The table lists the maximum zone-centre phonon frequency without LO shift, volume per atom and minimum optical phonon frequency of 18 crystals of space group R-3m. We calculate all values with PET-OMat-S in UPET.

```
crystal     max. phonon at Γ, no LO shift (cm⁻¹)  volume per atom (Å³)  min. optical phonon at Γ (cm⁻¹)
Ga2TeS                                     141.5                 22.26                             41.5
Sn5Se4S                                    198.7                 27.19                            −39.1
Ga2CuPt4Re                                 228.2                 15.06                             37.7
CoNiGe4                                    231.2                 15.27                             74.4
Fe4Rh                                      244.2                 11.68                             79.2
CoNi6Pd                                    253.1                 11.51                             63.3
Nb4Se3                                     254.2                 18.87                            −88.9
Ni2Cu2Ir                                   265.8                 12.18                             70.7
GaTlCo4Re2                                 282.6                 13.72                             83.8
NbNiSi4                                    380.2                 15.05                            133.3
HfTaSi2                                    389.5                 18.04                            112.3
Na6SeC                                     396.8                 27.64                            −39.7
ScOF                                       519.6                 11.17                            174.3
K4MnPtF12                                  631.8                 16.67                            −35.4
Ta2SiC                                     668.2                 14.07                            119.8
Al4C3                                      823.8                 11.66                            160.5
V2O5                                      1023.2                 18.06                            −46.2
CdSiN2                                    1197.2                 16.05                           −144.3
```

As a rule, the table shows a smaller volume per atom for crystals whose minimum optical phonon frequency is higher. Compared with CoNi6Pd, NbNiSi4 goes against the trend. It has a higher minimum optical phonon frequency, 133.3 cm⁻¹ instead of 63.3 cm⁻¹, and still its volume per atom of 15.05 Å³ is larger than the 11.51 Å³ of CoNi6Pd. At 27.64 Å³, the volume per atom of Na6SeC is the largest volume per atom in the table. The smallest volume per atom belongs to ScOF, with 11.17 Å³. If we split the table, the 3 crystals that contain selenium reach a mean volume per atom of 24.57 Å³, and the rest reach 14.83 Å³. A minus sign in front of a phonon frequency in this table marks an imaginary frequency, and this means the structure is not stable in this form.